## Computed maximum gap near the Fermi level and substitution energy of lithium-doped crystals that contain sulfur

Using GPAW 26.7.0 with PBEsol, I obtained maximum gap near the Fermi level and substitution energy for 7 lithium-doped crystals that contain sulfur. These are listed in the table.

| crystal | crystal structure | defect | max. gap near the Fermi level (eV) | substitution energy (eV) |
|---|---|---|---|---|
| Cu2ZnSnS4 | I-4 | Li-doped, cell of 32 atoms | 0.3 | -0.490 |
| Zn2CdSeS2 | P3m1 | Li-doped, cell of 24 atoms | 1.1 | -0.636 |
| Zn3Cd3SeS5 | Cm | Li-doped, cell of 24 atoms | 1.3 | 0.041 |
| Be3Te2S | Cc | Li-doped, cell of 36 atoms | 1.7 | 0.322 |
| Mg3Zn3SeS5 | P3m1 | Li-doped, cell of 36 atoms | 2.0 | 0.438 |
| ZnS | R3m | Li-doped, cell of 30 atoms | 2.1 | 0.549 |
| Mg2GaAgS4 | Pmn2_1 | Li-doped, cell of 32 atoms | 2.3 | -2.032 |

The largest maximum gap near the Fermi level in the table belongs to Li-doped Mg2GaAgS4 (2.3 eV), the smallest to Li-doped Cu2ZnSnS4 (0.3 eV). No clear connection between the maximum gap near the Fermi level and the substitution energy shows up in these results. I treat the defects as neutral and give their energies for exchange of atoms with the pure elements.